### Computed change in volume per atom and distance to the site's neighbours for a set of point defects in crystals that contain silicon

Below we give the change in volume per atom and distance to the site's neighbours for 14 point defects in crystals that contain silicon, as calculated with SevenNet-l3i5 in SevenNet 0.13.0.

```json
[
  {"crystal": "Si3N4", "crystal structure": "P31c", "defect": "B-doped, cell of 28 atoms", "change in volume (%)": -2.80, "mean distance to neighbours (Å)": 1.62},
  {"crystal": "SiGe3", "crystal structure": "P3m1", "defect": "C-doped, cell of 32 atoms", "change in volume (%)": -2.25, "mean distance to neighbours (Å)": 2.10},
  {"crystal": "TiVSi4", "crystal structure": "Amm2", "defect": "Mn-doped, cell of 36 atoms", "change in volume (%)": -0.81, "mean distance to neighbours (Å)": 2.57},
  {"crystal": "TiSiC2", "crystal structure": "P3m1", "defect": "N-doped, cell of 48 atoms", "change in volume (%)": -0.66, "mean distance to neighbours (Å)": 1.98},
  {"crystal": "SiGe", "crystal structure": "zinc blende", "defect": "12.5% Au", "change in volume (%)": 1.29, "mean distance to neighbours (Å)": 2.52},
  {"crystal": "CuAgHgSiSe4", "crystal structure": "I-4", "defect": "Bi-doped, cell of 32 atoms", "change in volume (%)": 1.40, "mean distance to neighbours (Å)": 2.89},
  {"crystal": "Nb4SiC3", "crystal structure": "P6_3/mmc", "defect": "16.7% Sb", "change in volume (%)": 1.58, "mean distance to neighbours (Å)": 2.86},
  {"crystal": "Si2GeN4", "crystal structure": "I-42d", "defect": "Al-doped, cell of 28 atoms", "change in volume (%)": 1.61, "mean distance to neighbours (Å)": 1.87},
  {"crystal": "Si3Ge2", "crystal structure": "C2/m", "defect": "In-doped, cell of 30 atoms", "change in volume (%)": 1.80, "mean distance to neighbours (Å)": 2.59},
  {"crystal": "W2MoSi6", "crystal structure": "C2/m", "defect": "Bi-doped, cell of 45 atoms", "change in volume (%)": 2.28, "mean distance to neighbours (Å)": 2.75},
  {"crystal": "Si3Ge3N8", "crystal structure": "Pm", "defect": "12.5% C", "change in volume (%)": 2.34, "mean distance to neighbours (Å)": 1.86},
  {"crystal": "CoSi2", "crystal structure": "fluorite", "defect": "Mg-doped, cell of 24 atoms", "change in volume (%)": 2.39, "mean distance to neighbours (Å)": 2.42},
  {"crystal": "WSiC2", "crystal structure": "R3m", "defect": "7.14% P", "change in volume (%)": 3.40, "mean distance to neighbours (Å)": 2.21},
  {"crystal": "SiO2", "crystal structure": "C2/c", "defect": "8.33% Br", "change in volume (%)": 10.13, "mean distance to neighbours (Å)": 2.43}
]
```

No systematic connection between change in volume per atom and distance to the site's neighbours appears in these data.